Table of electron affinity, band gap and ionisation energy for films with (001) faces

The table lists the electron affinity, band gap and ionisation energy of 12 films with (001) faces, calculated with PW91 in VASP. The structures entering these calculations are those obtained earlier by relaxation with PBE.

| crystal | crystal structure | film | electron affinity (eV) | band gap (eV) | ionisation energy (eV) |
|---|---|---|---|---|---|
| SnS2(001) | Fd-3m | 10.6 Å | 5.151 | 0.900 | 6.05 |
| SiO2(001) | P4_12_12 | 5.3 Å | 4.847 | 3.266 | 8.11 |
| HfO2(001) | I4_1/amd | 10.6 Å | 2.433 | 3.516 | 5.95 |
| GeO2(001) | P4_12_12 | 11.0 Å | 6.281 | 1.864 | 8.14 |
| Al2O3(001) | C2/m | 22.0 Å | 3.800 | 2.820 | 6.62 |
| OsS2(001) | Pa-3 | 11.3 Å | 4.604 | 0.377 | 4.98 |
| LuScO3(001) | C2/m | 5.9 Å | 2.303 | 3.735 | 6.04 |
| Ba2HfO4(001) | I4/mmm | 20.4 Å | 1.010 | 2.736 | 3.75 |
| TiO2(001) | rutile | 7.4 Å | 4.269 | 1.490 | 5.76 |
| MgHf2O5(001) | Cmcm | 10.5 Å | 1.955 | 3.540 | 5.50 |
| ZrO2(001) | I4_1/amd | 8.1 Å | 2.747 | 3.258 | 6.00 |
| Na3HF2(001) | C2/m | 12.7 Å | 0.840 | 3.860 | 4.70 |

On the whole, a larger electron affinity goes with a higher ionisation energy. OsS2(001) and LuScO3(001) depart from this pattern. The electron affinity is larger for OsS2(001) (4.604 eV) than for LuScO3(001) (2.303 eV), yet the ionisation energy of OsS2(001), at 4.98 eV, is lower than the 6.04 eV found for LuScO3(001).